# Computed lattice parameter a and minimum optical phonon frequency across crystals of space group P4/mmm that contain platinum

The table lists the lattice parameter a and minimum optical phonon frequency of 6 crystals of space group P4/mmm that contain platinum, calculated with CHGNet 0.3.0 in the chgnet package.

| crystal | a (Å) | min. optical phonon at Γ (cm⁻¹) |
|---|---|---|
| CoPt | 2.700 | 79 |
| NiPt | 2.710 | 115 |
| PdPt | 2.760 | 83 |
| AuPt | 2.797 | 71 |
| Be2PtRu | 2.807 | 58 |
| Al2NiPt | 2.975 | 86 |

In this table, lattice parameter a and minimum optical phonon frequency show no clear relation. The lattice parameter a ranges from 2.700 Å for CoPt to 2.975 Å for Al2NiPt. In lattice parameter a, CoPt and NiPt are close, at 2.700 Å and 2.710 Å, yet in minimum optical phonon frequency they are well apart, at 79 cm⁻¹ and 115 cm⁻¹.